revPBE calculations in SIESTA 5.4.2 supplied the volume per atom, density and band gap of the 16 crystals of space group P4/mmm that contain oxygen in the following table. Unlike the other quantities, the mean atomic mass requires no calculation beyond the formula.

\begin{tabular}{lrrrr}
\hline
crystal & volume per atom (Å³) & density (g/cm³) & band gap (eV) & mean atomic mass (u) \\
\hline
Hf2SnPbO6 & 14.5 & 8.9 & 2.112 & 77.89 \\
AlRuBi2O6 & 12.1 & 8.8 & 0.000 & 64.20 \\
Ti2SiPb3O9 & 12.1 & 8.1 & 1.244 & 59.29 \\
ScAlBi2O6 & 12.5 & 7.8 & 0.762 & 58.59 \\
Ti2SnPbO6 & 12.6 & 6.8 & 1.310 & 51.76 \\
Zr2SnPbO6 & 14.8 & 6.8 & 2.103 & 60.44 \\
SrTi2PbO6 & 12.6 & 6.4 & 1.614 & 48.65 \\
Ba2TiSnO6 & 14.2 & 6.3 & 1.738 & 53.72 \\
Ba2TiNbO6 & 13.8 & 6.1 & 0.000 & 51.14 \\
BaCaNb2O6 & 13.8 & 5.5 & 0.000 & 45.92 \\
Sr2ZrSnO6 & 14.6 & 5.5 & 1.819 & 48.12 \\
Na2TaNbO6 & 12.8 & 5.4 & 1.797 & 41.58 \\
BaSrTi2O6 & 12.8 & 5.4 & 1.729 & 41.67 \\
BaSrO2 & 20.4 & 5.2 & 2.482 & 64.24 \\
BaCaTi2O6 & 12.6 & 4.9 & 1.754 & 36.91 \\
SrCaTi2O6 & 12.2 & 4.3 & 1.800 & 31.94 \\
\hline
\end{tabular}

No crystal in the table exceeds Hf2SnPbO6 in density (8.9 g/cm³), and none falls below SrCaTi2O6 (4.3 g/cm³). On the whole, the density is higher where the mean atomic mass is higher.

The tendency fails for BaSrO2 relative to SrTi2PbO6: the mean atomic mass is higher for BaSrO2 (64.24 u, as against 48.65 u), whereas the density is lower (5.2 g/cm³, as against 6.4 g/cm³). Density is mean atomic mass over volume per atom, so the larger volume per atom of BaSrO2 (20.4 Å³ against 12.6 Å³ for SrTi2PbO6) accounts for its lower density, even though its atoms are heavier. For AlRuBi2O6 and BaSrO2 the mean atomic mass is nearly equal (64.20 u, 64.24 u), while the density differs markedly (8.8 g/cm³, 5.2 g/cm³). For the 3 crystals that contain calcium, the mean density comes to 4.9 g/cm³. The remaining crystals average 6.7 g/cm³. The band gaps from revPBE are usually lower than measured values.